Calculations with PBEsol in VASP 6.6.1 gave the distance to the site's neighbours and change in volume per atom shown below for 17 point defects in crystals that contain tin.

| crystal | crystal structure | defect | mean distance to neighbours (Å) | change in volume (%) |
|---|---|---|---|---|
| Si5SnC6 | P3m1 | B-doped, cell of 48 atoms | 1.954 | 0.81 |
| ZnCdSn2O6 | R3 | Ga-doped, cell of 40 atoms | 2.032 | −1.51 |
| SiGe2SnO8 | C2 | Bi-doped, cell of 24 atoms | 2.119 | 6.07 |
| SnC | zinc blende | B-doped, cell of 32 atoms | 2.204 | 0.83 |
| CdCu2SnS4 | I-42m | Ga-doped, cell of 32 atoms | 2.297 | −1.75 |
| Si10GeSn | Cm | 10% P | 2.338 | −1.47 |
| SiSn5C6 | P31m | P-doped, cell of 36 atoms | 2.439 | 3.32 |
| Sn2SeS3 | Imm2 | 25% Al | 2.451 | −5.67 |
| Cu2AgSn | P-6m2 | Ge-doped, cell of 32 atoms | 2.484 | −1.28 |
| CuAgHgSnTe4 | I-4 | Pd-doped, cell of 40 atoms | 2.585 | 0.33 |
| TiNiSn | half-Heusler | Zr-doped, cell of 24 atoms | 2.587 | 1.44 |
| ZnSnAs2 | R3m | Te-doped, cell of 28 atoms | 2.709 | 2.50 |
| Cu3Sn | Pmmn | 4.17% Ag | 2.764 | 1.43 |
| ZnAg2SnTe4 | I-4 | In-doped, cell of 32 atoms | 2.796 | −0.43 |
| SnSb | rock salt | Ga-doped, cell of 32 atoms | 2.965 | −1.02 |
| GeSnPb2 | R3m | 25% Sb | 2.970 | 3.24 |
| GeSn2Te2Se | P3m1 | 25% In | 3.102 | −1.83 |

The distance to the site's neighbours is largest for GeSn2Te2Se with 25% In, at 3.102 Å, and smallest for B-doped Si5SnC6, at 1.954 Å. No clear relation between the distance to the site's neighbours and the change in volume per atom is apparent in these data.

With a distance to the site's neighbours of 2.439 Å for P-doped SiSn5C6 and 2.451 Å for Sn2SeS3 with 25% Al, the two are almost equal in distance to the site's neighbours. Their change in volume per atom, at 3.32 % and −5.67 %, is not. The 4 crystals that contain silicon have a mean distance to the site's neighbours of 2.212 Å. The others average 2.611 Å.